### Computed values for crystals that contain lanthanum: maximum atomic spin moments

Calculations with PBE, run in FLEUR, supply the maximum atomic spin moments of the 12 crystals that contain lanthanum in the table. A note on structures. These were relaxed with PBEsol before the calculations here. The mean atomic mass comes straight from the formula. It is not an output of the calculations.

| crystal | structure | mean atomic mass (u) | max. spin moment of an atom (μB) |
|---|---|---|---|
| La2NiSiO6 | P4/mmm | 46.1 | 0.4 |
| LaCeH4 | R-3m | 47.2 | 0.8 |
| La2MnCoSiGe | Pmm2 | 82.1 | 0.8 |
| La2Zn2CoNi7 | P-6m2 | 73.2 | 1.0 |
| LaZnCo2Ni2 | Ama2 | 73.3 | 1.2 |
| La4Mn3FeSi4 | I-42m | 74.1 | 1.8 |
| LaMnZn2 | P4/mmm | 81.2 | 3.3 |
| LaNd3S4 | Pm-3m | 87.5 | 3.4 |
| LaNdS2 | P4/mmm | 86.8 | 3.4 |
| LaSm | P4/mmm | 144.6 | 5.7 |
| LaEuO3 | P3m1 | 67.8 | 6.1 |
| LaGdPt4 | F-43m | 179.4 | 6.9 |

There is a trend here. As the mean atomic mass goes up, the maximum atomic spin moment tends to go up too. Expect some exceptions. Here is a case that breaks the rule. La2MnCoSiGe has a mean atomic mass of 82.1 u, LaEuO3 one of 67.8 u. So the mean atomic mass is higher for La2MnCoSiGe. Its maximum atomic spin moment is 0.8 μB, though, and that is smaller than 6.1 μB for LaEuO3. Compare two groups. Group one: the 3 crystals that contain nickel, with a mean maximum atomic spin moment of 0.9 μB. Group two: the rest, with 3.6 μB.